I used VASP 6.6.1 with PBE+U to calculate the formation energy, volume per atom and net spin moment per atom of the 9 crystals that contain nickel in this table. Unlike the other columns, the mean atomic mass follows directly from the formula.

| crystal | structure | formation energy (eV/atom) | volume per atom (Å³) | net moment per atom (μB) | mean atomic mass (u) |
|---|---|---|---|---|---|
| Mn4Ni3PbO12 | R-3 | -1.53 | 10.3 | 0.9 | 39.8 |
| Zn2CrNi3O8 | R-3m | -1.51 | 10.5 | 0.4 | 34.8 |
| SrMnNiF7 | C2 | -3.05 | 12.9 | 0.2 | 33.4 |
| Ba2NiSbO6 | Fm-3m | -2.27 | 14.1 | 0.3 | 55.1 |
| EuAl3Ni2 | Cmcm | -0.53 | 17.2 | 1.2 | 58.4 |
| RbZn3NiF9 | P-6c2 | -2.58 | 18.4 | 0.1 | 36.5 |
| BaNi2Bi2O7 | R32 | -1.54 | 18.9 | 0.0 | 65.4 |
| GdNiPb | Pnma | -0.39 | 21.9 | 2.4 | 141.0 |
| Eu2InNi2 | P4/mbm | -0.18 | 22.9 | 2.8 | 107.2 |

On the whole, the volume per atom is larger where the mean atomic mass is higher. Mn4Ni3PbO12 and SrMnNiF7 go against this. Mn4Ni3PbO12 has the higher mean atomic mass of the two, 39.8 u compared with 33.4 u, but its volume per atom, 10.3 Å³, is smaller than the 12.9 Å³ of SrMnNiF7.

Whether every crystal here can actually be made is not something these calculations show. Some are only known on paper.